Elastic constant C12, mean nearest-neighbour distance and elastic constant C11 of crystals that contain zinc

Calculations with MACE-MPA-0 in MACE 0.3.16 gave the elastic constant C12, mean nearest-neighbour distance and elastic constant C11 of the 16 crystals that contain zinc listed here.

```json
[
  {"crystal": "ZnGeSn2O6", "structure": "R3", "C12 (GPa)": 136.17, "mean nearest-neighbour distance (Å)": 2.11, "C11 (GPa)": 210.65},
  {"crystal": "TiZnCo6C2", "structure": "P4/mmm", "C12 (GPa)": 122.30, "mean nearest-neighbour distance (Å)": 2.02, "C11 (GPa)": 400.46},
  {"crystal": "Zn3Cd2Te3Se2", "structure": "R3m", "C12 (GPa)": 30.80, "mean nearest-neighbour distance (Å)": 2.63, "C11 (GPa)": 69.78},
  {"crystal": "Zn2TeSe", "structure": "R3m", "C12 (GPa)": 34.98, "mean nearest-neighbour distance (Å)": 2.54, "C11 (GPa)": 84.74},
  {"crystal": "Zn8Ag3Au5", "structure": "Pm-3m", "C12 (GPa)": 103.64, "mean nearest-neighbour distance (Å)": 2.75, "C11 (GPa)": 109.60},
  {"crystal": "Zn4PbS5", "structure": "I-4m2", "C12 (GPa)": 24.70, "mean nearest-neighbour distance (Å)": 2.41, "C11 (GPa)": 92.87},
  {"crystal": "Zn5Hg3S8", "structure": "P3m1", "C12 (GPa)": 46.20, "mean nearest-neighbour distance (Å)": 2.40, "C11 (GPa)": 89.66},
  {"crystal": "HfZnCu2Se4", "structure": "I-42m", "C12 (GPa)": 53.27, "mean nearest-neighbour distance (Å)": 2.47, "C11 (GPa)": 73.36},
  {"crystal": "ZnBe3Se2S2", "structure": "P3m1", "C12 (GPa)": 53.52, "mean nearest-neighbour distance (Å)": 2.18, "C11 (GPa)": 136.16},
  {"crystal": "ZnPb2Se3", "structure": "I4/mmm", "C12 (GPa)": 24.46, "mean nearest-neighbour distance (Å)": 2.63, "C11 (GPa)": 52.14},
  {"crystal": "ZnSiS3", "structure": "R3c", "C12 (GPa)": 72.13, "mean nearest-neighbour distance (Å)": 2.29, "C11 (GPa)": 119.09},
  {"crystal": "Hf2ZnPd", "structure": "P4/mmm", "C12 (GPa)": 109.77, "mean nearest-neighbour distance (Å)": 2.87, "C11 (GPa)": 147.87},
  {"crystal": "ZnBePb2As4", "structure": "I-42m", "C12 (GPa)": 52.01, "mean nearest-neighbour distance (Å)": 2.43, "C11 (GPa)": 79.00},
  {"crystal": "Zn2AlGa3O8", "structure": "R-3m", "C12 (GPa)": 121.07, "mean nearest-neighbour distance (Å)": 1.97, "C11 (GPa)": 293.12},
  {"crystal": "ZnSiO3", "structure": "R3c", "C12 (GPa)": 181.06, "mean nearest-neighbour distance (Å)": 1.84, "C11 (GPa)": 451.50},
  {"crystal": "ZnCu2O3", "structure": "P-3m1", "C12 (GPa)": 206.15, "mean nearest-neighbour distance (Å)": 2.14, "C11 (GPa)": 188.21}
]
```

The crystals with the higher elastic constant C12 generally also had the higher elastic constant C11. An exception was HfZnCu2Se4: its elastic constant C12 of 53.27 GPa was higher than the 24.70 GPa of Zn4PbS5, yet its elastic constant C11, 73.36 GPa, was lower than that of Zn4PbS5, 92.87 GPa. Whether every one of these crystals can be made was not shown by these calculations. Some of them exist only on paper.